Computed density of states near the Fermi level and Poisson's ratio for crystals of space group R-3m

The table below has 7 crystals of space group R-3m in it. The columns are density of states near the Fermi level and Poisson's ratio. None of it is measured. It all comes from WC runs in SIESTA 5.4.2.

| crystal | DOS within 0.2 eV of the Fermi level (states/eV per atom) | Poisson's ratio |
|---|---|---|
| LiPd | 0.32 | 0.331 |
| Hg2SeS | 0.43 | 0.363 |
| TiCuO2 | 0.56 | 0.370 |
| Al2NiAg | 0.37 | 0.333 |
| Ta2Al3Co | 0.79 | 0.236 |
| Pb2SO | 0.02 | 0.315 |
| CoCu | 0.96 | 0.322 |

What about the Poisson's ratio and the density of states near the Fermi level? In this table I don't see a clear link between them. Which crystal has the highest Poisson's ratio? That's TiCuO2, at 0.370. The lowest belongs to Ta2Al3Co, at 0.236.